**Calculated outward shift of the neighbours and maximum shift of a host atom of tin vacancies**

Calculations with PET-OMat-S in UPET give the outward shift of the neighbours and maximum shift of a host atom of 10 tin vacancies, collected in the table.

| crystal | crystal structure | defect | mean outward shift of neighbours (Å) | max. shift of a host atom (Å) |
|---|---|---|---|---|
| HfSnO4 | Cmmm | Sn vacancy, cell of 23 atoms | 0.206 | 0.513 |
| Ba2ZrSnO6 | P4/mmm | Sn vacancy, cell of 39 atoms | 0.120 | 0.179 |
| Sn4PbTe5 | I4/mmm | Sn vacancy (site 1 of 2), cell of 29 atoms | 0.081 | 0.153 |
| GeSn2Te2S | P3m1 | Sn vacancy (3-fold site), cell of 23 atoms | 0.328 | 0.379 |
| Ba3ZrSn2O9 | P4/mmm | Sn vacancy, cell of 29 atoms | 0.088 | 0.121 |
| Ni7Sn4 | P-6m2 | Sn vacancy (8-fold site), cell of 32 atoms | 0.101 | 0.130 |
| Sn2TeSe | R-3m | Sn vacancy, cell of 27 atoms | 0.071 | 0.161 |
| VSnO4 | Cmmm | Sn vacancy, cell of 23 atoms | 0.159 | 0.373 |
| NiCuAgSn | P2_1/m | Sn vacancy, cell of 31 atoms | -0.290 | 2.546 |
| Si5GeSn2 | R3m | Sn vacancy (site 3 of 4), cell of 47 atoms | -0.547 | 0.677 |

Among these crystals, the outward shift of the neighbours of the Sn vacancy in GeSn2Te2S is largest, at 0.328 Å. That of the Sn vacancy in Si5GeSn2 is smallest, at -0.547 Å. Across these crystals, the outward shift of the neighbours does not follow the maximum shift of a host atom in any evident way.